## Density, band gap and mean nearest-neighbour distance across crystals of space group C2 that contain selenium

The table below lists the density, band gap and mean nearest-neighbour distance of 12 crystals of space group C2 that contain selenium, calculated with PBEsol in GPAW.

```
crystal           density (g/cm³)  band gap (eV)  mean nearest-neighbour distance (Å)
Sn2Pb3Te3SeS                  7.5          0.000                                3.010
Te11Se                        6.6          0.000                                2.838
In2Ag2Te3Se                   6.0          0.000                                2.666
Cd2CuAg3Sn2Se8                5.8          0.000                                2.525
Cd2Cu2Ag2GeSnSe8              5.8          0.000                                2.454
ZrHfSn2Se8                    5.2          0.842                                2.530
Mg2Ag4GeSnSe8                 5.2          0.284                                2.517
Al2Ag2TeSe3                   5.2          1.001                                2.485
Al3InCd2Se8                   4.8          1.650                                2.454
Zn2Al3InSe8                   4.7          1.715                                2.429
Al2Cu2SeS3                    3.9          1.472                                2.289
Si2Se3S                       3.7          2.287                                2.223
```

Averaged over the 4 crystals that contain aluminium, the band gap is 1.460 eV, against 0.427 eV for the rest. The band gap and the density largely move against each other, and a lower density is found mostly among the crystals whose band gap is larger. Not every pair follows it, however. For Al3InCd2Se8 the band gap is 1.650 eV and for Al2Cu2SeS3 it is 1.472 eV, so Al3InCd2Se8 has the larger band gap, but its density of 4.8 g/cm³ is higher than the 3.9 g/cm³ found for Al2Cu2SeS3.

PBEsol typically underestimates band gaps compared with measurement.